## Crystals that contain bismuth: Fermi velocity and density of states near the Fermi level

The table lists 8 crystals that contain bismuth together with their Fermi velocity and density of states near the Fermi level, calculated with PBEsol in VASP 6.6.1. Structural relaxation preceded the calculations and was carried out with PBE.

| crystal | structure | mean Fermi velocity (×10⁵ m/s) | DOS within 0.2 eV of the Fermi level (states/eV per atom) |
|---|---|---|---|
| Hg2BiCl | R3m | 3.49 | 0.21 |
| CuBiSe2 | R3m | 3.37 | 0.36 |
| NiPdBi2 | P-3m1 | 6.44 | 0.61 |
| HfPdBi | I4mm | 5.31 | 0.48 |
| Fe2BiP | P-6m2 | 1.96 | 1.26 |
| Hg2BiBr | P3m1 | 6.06 | 0.41 |
| CdSnBiSb | R3m | 4.70 | 0.20 |
| Hg2BiBr | R-3m | 5.75 | 0.48 |

No systematic dependence of the Fermi velocity on the density of states near the Fermi level can be discerned among the crystals listed. Of all crystals listed, Fe2BiP has the highest density of states near the Fermi level (1.26 states/eV per atom) and CdSnBiSb the lowest (0.20 states/eV per atom).